**Crystals that contain silicon and their density and mean nearest-neighbour distance**

The table below lists density and mean nearest-neighbour distance for 11 crystals that contain silicon, all calculated with PBE in CP2K 2026.2.

```
crystal        structure  density (g/cm³)  mean nearest-neighbour distance (Å)
W2Si3Ge             Imma           10.269                                2.615
WSiGe                 Cm           10.769                                2.631
HfTiSi4             Amm2            6.116                                2.535
Ti2SiGeN4O2           P1            3.133                                1.758
CoPdSiGe              Pm            7.786                                2.362
HfSi2Ge4SnO16         Cm            6.155                                1.888
ZrHf3SiCN2            P1           10.080                                2.190
CaGaSiH             P3m1            3.315                                2.092
TaSi5C6             P31m            4.927                                1.899
CoNi2RuSi8            Cm            5.082                                2.339
Hf2NbMoSi4          Pmmm            8.331                                2.611
```

In most cases, a crystal whose density is higher also has a larger mean nearest-neighbour distance. Against the trend, ZrHf3SiCN2 combines a higher density than HfTiSi4 (10.080 g/cm³ versus 6.116 g/cm³) with a smaller mean nearest-neighbour distance (2.190 Å versus 2.535 Å). Between Ti2SiGeN4O2, at 3.133 g/cm³, and WSiGe, at 10.769 g/cm³, lie all other densities of the table. Volumes from PBE are usually slightly larger than measured ones, which makes the densities slightly too low.